# Crystals of space group P2_1 that contain germanium: calculated lattice parameter a, lattice parameter b and bulk modulus

The values of lattice parameter a, lattice parameter b and bulk modulus below were calculated, not measured. They cover 16 crystals of space group P2_1 that contain germanium and were obtained with PET-OMat-S in UPET.

```
crystal     a (Å)  b (Å)  bulk modulus (GPa)
MnPtSiGe    4.670   4.67               124.6
CoPdSiGe    4.659   4.61               127.7
CoReGe2     4.821   4.80               169.3
PdIrGe2     4.969   4.98               150.4
FePtSiGe    4.642   4.71               132.8
RuMoGe2     4.960   4.88               173.5
CoRuSiGe    4.664   4.72               173.1
Fe2SiGe     4.544   4.55               175.8
CoMoGe2     4.897   4.78               157.7
IrRuSiGe    4.807   4.90               145.7
Ru2SiGe     4.805   4.81               178.6
FePtGe2     4.869   4.72               116.6
Pd4Ge2SnPb  6.463   6.37               102.3
Pt4Si3Ge    5.726   5.98               153.9
NbMnGe2     5.017   5.02               126.4
PdWGe2      5.019   4.92               152.3
```

Knowing the bulk modulus of a crystal here says little about its lattice parameter a. The highest bulk modulus belongs to Ru2SiGe. The lowest belongs to Pd4Ge2SnPb.